### Computed volume per atom, net spin moment per atom and density for crystals that contain ruthenium

The table below lists the volume per atom, net spin moment per atom and density of 7 crystals that contain ruthenium, all calculated with PBE in CP2K.

```
crystal            structure  volume per atom (Å³)  net moment per atom (μB)  density (g/cm³)
RuWO5                   I4mm                  17.2                      0.16             5.03
BaSrRuPbO6               I-4                  15.4                      0.23             6.78
RuSnPb2O6               I4/m                  13.7                      0.21             8.83
BaRuO3      cubic perovskite                  13.5                      0.41             7.05
Sr2ZrRuO6               C2/m                  13.4                      0.20             5.73
BaRu2PbO6               Imm2                  13.2                      0.38             8.08
CrRu2Si              Heusler                  13.0                      0.51             8.99
```

Crystals with a higher density mostly have a larger net spin moment per atom as well. Compare RuSnPb2O6 with BaRuO3. The density is higher for RuSnPb2O6, 8.83 g/cm³ against 7.05 g/cm³, and still the net spin moment per atom of RuSnPb2O6 is smaller: 0.21 μB against 0.41 μB. Between RuWO5, at 0.16 μB, and CrRu2Si, at 0.51 μB, lie the net spin moments per atom of all the other crystals.